For 12 point defects in crystals that contain scandium I computed the gap between filled and empty levels and maximum atomic spin moment with HSEsol. The calculations were carried out in VASP 6.6.1, and the table summarizes the results. For the geometries, I used structures relaxed beforehand with a different method, PBEsol.

| crystal | crystal structure | defect | gap between filled and empty levels (eV) | max. spin moment of an atom (μB) |
|---|---|---|---|---|
| Sc2AlInO6 | R3 | Ce-doped, cell of 40 atoms | 1.74 | 0.96 |
| Sc2ZnO4 | R3m | Ti-doped, cell of 28 atoms | 1.58 | 0.88 |
| ScAl2N3 | P3m1 | Sc vacancy, cell of 23 atoms | 0.90 | 0.55 |
| ScBiO3 | R3c | Ti-doped, cell of 30 atoms | 0.82 | 0.78 |
| LaSc2RuO6 | R3 | 25% Zr | 0.78 | 0.86 |
| ScFeBi2O6 | R3 | Ti-doped, cell of 30 atoms | 0.78 | 4.19 |
| Sc2AlGaN4 | P3m1 | N vacancy (next to 4 Sc), cell of 31 atoms | 0.53 | 0.12 |
| Y3ScO6 | P3m1 | Cl-doped, cell of 30 atoms | 0.26 | 0.14 |
| ScInPN | R3m | P vacancy, cell of 27 atoms | 0.08 | 0.36 |
| Sc2GaN3 | P3m1 | Sc vacancy (site 2 of 4), cell of 35 atoms | 0.03 | 0.50 |
| Sc2Si2O7 | C2/m | 25% Mg | 0.00 | 0.21 |
| ScGaInN3 | P3m1 | N vacancy (next to 3 In and 3 Sc), cell of 23 atoms | 0.00 | 0.09 |

Crystals with a larger maximum atomic spin moment tend to have a larger gap between filled and empty levels as well, although the trend is not strict. An exception is the Sc vacancy in Sc2GaN3: its maximum atomic spin moment of 0.50 μB is larger than that of the N vacancy in Sc2AlGaN4 (0.12 μB), but its gap between filled and empty levels is smaller, 0.03 eV compared with 0.53 eV. At 4.19 μB, the maximum atomic spin moment of Ti-doped ScFeBi2O6 is the largest in the table. The smallest maximum atomic spin moment, 0.09 μB, belongs to the N vacancy in ScGaInN3.